Computed ionisation energy, electron affinity and band gap, films that contain strontium

I used VASP 6.6.1 with r2SCAN to calculate the ionisation energy, electron affinity and band gap of the 14 films that contain strontium in this table. Structure relaxation was done earlier, with PBEsol.

\begin{tabular}{lrrrrr}
\hline
crystal & crystal structure & film & ionisation energy (eV) & electron affinity (eV) & band gap (eV) \\
\hline
BaSrCl4(101) & P4/mmm & 8.2 Å & 7.4 & 1.456 & 5.932 \\
SrCuSb(11-20) & P6\_3/mmc & 6.7 Å & 3.9 & 3.339 & 0.581 \\
SrZn2SbAs(11-20) & P3m1 & 8.7 Å & 4.0 & 2.904 & 1.084 \\
SrO(001) & rock salt & 15.4 Å & 3.7 & 0.748 & 2.980 \\
SrZnAsF(100) & – & 8 Å, As at the surface & 3.8 & 2.302 & 1.469 \\
SrCaPBr(110) & – & 9 Å, Ca at the surface & 3.4 & 2.507 & 0.885 \\
Cs5Sr2Sb3(100) & I4/mmm & 11.7 Å & 2.0 & 1.613 & 0.380 \\
SrCa4S5(11-20) & R-3m & 4.0 Å & 5.1 & 1.711 & 3.341 \\
SrZrO3(100) & Pnma & 5.8 Å & 5.3 & 1.407 & 3.875 \\
Sr2Zn2AsPF2(100) & – & 8 Å, P at the surface & 3.7 & 2.198 & 1.551 \\
SrCd2SbAs(11-20) & – & 9 Å, As at the surface & 3.9 & 3.025 & 0.856 \\
SrCd2Sb2(11-20) & P-3m1 & 7.1 Å & 4.1 & 3.394 & 0.715 \\
SrCd2SbP(11-20) & – & 9 Å, P at the surface & 3.8 & 2.846 & 0.925 \\
Sr3H2F4(111) & – & 10 Å, H at the surface & 5.9 & 0.916 & 4.962 \\
\hline
\end{tabular}

On the whole, the band gap is smaller where the electron affinity is larger. SrZn2SbAs(11-20) and Cs5Sr2Sb3(100) go against this. SrZn2SbAs(11-20) has the larger electron affinity of the two, 2.904 eV compared with 1.613 eV, but its band gap, 1.084 eV, is larger than the 0.380 eV of Cs5Sr2Sb3(100). Averaged over the 6 crystals that contain antimony, the electron affinity is 2.853 eV. For the rest it is 1.656 eV.